**Table of change in volume per atom, distance to the site's neighbours and density of states near the Fermi level for point defects in crystals that contain gallium**

Listed here are 8 point defects in crystals that contain gallium with their change in volume per atom, distance to the site's neighbours and density of states near the Fermi level, as calculated with PBE in SIESTA.

| crystal | crystal structure | defect | change in volume (%) | mean distance to neighbours (Å) | DOS within 0.4 eV of the Fermi level (states/eV per atom) |
|---|---|---|---|---|---|
| AlGa5P2N4 | P3m1 | 25% O | 3.54 | 2.092 | 0.126 |
| Ga3PN2 | P6_3mc | 25% C | 0.44 | 2.024 | 0.133 |
| AlGaAsN | P3m1 | 11.1% C | -4.45 | 1.986 | 0.136 |
| GaIn2SbAs2 | P3m1 | 12.5% Sn | 1.20 | 2.732 | 0.137 |
| Ga3Sb2As | P3m1 | Ge-doped, cell of 24 atoms | -0.11 | 2.519 | 0.151 |
| GaInAsN | Pmm2 | 25% Si, −2% biaxial strain in the (100) plane | -2.60 | 2.433 | 0.180 |
| Ga5Bi3P2 | Imm2 | 20% Si | 0.75 | 2.742 | 0.260 |
| CaGa | Cmcm | 12.5% Sn | 3.43 | 2.836 | 0.559 |

The highest density of states near the Fermi level in the table belongs to CaGa with 12.5% Sn (0.559 states/eV per atom), the lowest to AlGa5P2N4 with 25% O (0.126 states/eV per atom). I see a general tendency for the density of states near the Fermi level to be higher in crystals whose distance to the site's neighbours is larger. The density of states near the Fermi level of AlGa5P2N4 with 25% O is lower than that of AlGaAsN with 11.1% C (0.126 states/eV per atom against 0.136 states/eV per atom), even though AlGa5P2N4 with 25% O has the larger distance to the site's neighbours (2.092 Å against 1.986 Å). Likewise, GaIn2SbAs2 with 12.5% Sn runs against the tendency when set beside GaInAsN with 25% Si: its distance to the site's neighbours is larger (2.732 Å against 2.433 Å), while its density of states near the Fermi level is lower (0.137 states/eV per atom against 0.180 states/eV per atom). A mean density of states near the Fermi level of 0.144 states/eV per atom for the 4 crystals that contain nitrogen stands against a mean of 0.277 states/eV per atom for all others.